Calculated volume per atom and formation energy for crystals that contain germanium

We calculate the volume per atom and formation energy of 10 crystals that contain germanium with PBE in VASP and collect the values in the table below.

\begin{tabular}{lrr}
\hline
crystal & volume per atom (Å³) & formation energy (eV/atom) \\
\hline
Tm3Fe2Ge3 (Cmcm) & 18.7 & -0.627 \\
NdNiGe3 (Cmmm) & 19.1 & -0.599 \\
Ti4Si3Ge (C2/m) & 15.0 & -0.506 \\
Ca2NiGe3 (Pnnm) & 20.6 & -0.501 \\
MgGeP2 (I-42d) & 22.5 & -0.326 \\
Mo4SiGe7 (Pm) & 15.9 & -0.200 \\
Ni3Si4Ge3 (Im-3m) & 14.4 & -0.110 \\
GeTe (rock salt) & 27.2 & -0.074 \\
VNiSi2Ge2 (F222) & 13.9 & 0.015 \\
PtWGe (Amm2) & 16.1 & 0.060 \\
\hline
\end{tabular}

VNiSi2Ge2 shows the smallest volume per atom, 13.9 Å³, and GeTe the largest, 27.2 Å³. Across these crystals, the formation energy does not follow the volume per atom in any clear way. Averaged over the 4 crystals that contain silicon, the volume per atom is 14.8 Å³. The remaining crystals average 20.7 Å³.